# Computed density and bulk modulus of crystals of space group R-3

The table below lists the density and bulk modulus of 14 crystals of space group R-3, calculated with SevenNet-0 in SevenNet 0.13.0.

| crystal | density (g/cm³) | bulk modulus (GPa) |
|---|---|---|
| Zr3Au4 | 12.563 | 138.7 |
| Cu2IrOsO6 | 9.416 | 211.8 |
| SiSnPb2O6 | 9.077 | 177.1 |
| LuGaO3 | 8.232 | 176.9 |
| TaSn2BiO6 | 7.848 | 74.3 |
| TaNbAg2O6 | 7.736 | 165.2 |
| La2AlBiO6 | 7.105 | 125.5 |
| La2AlRuO6 | 6.930 | 174.4 |
| SiSn3O8 | 6.764 | 215.8 |
| Li2NbOsO6 | 6.043 | 125.7 |
| ZrNiO3 | 5.584 | 136.3 |
| ZnSiO3 | 5.019 | 180.3 |
| CaMg3Te8 | 4.992 | 35.6 |
| MnSiO3 | 4.404 | 179.5 |

No consistent pattern links the bulk modulus to the density among these crystals. The highest density in the set belongs to Zr3Au4 (12.563 g/cm³), and the lowest belongs to MnSiO3 (4.404 g/cm³). With a density of 5.019 g/cm³ for ZnSiO3 and 4.992 g/cm³ for CaMg3Te8, the two are close in this respect, whereas the bulk modulus is 180.3 GPa for ZnSiO3 and 35.6 GPa for CaMg3Te8.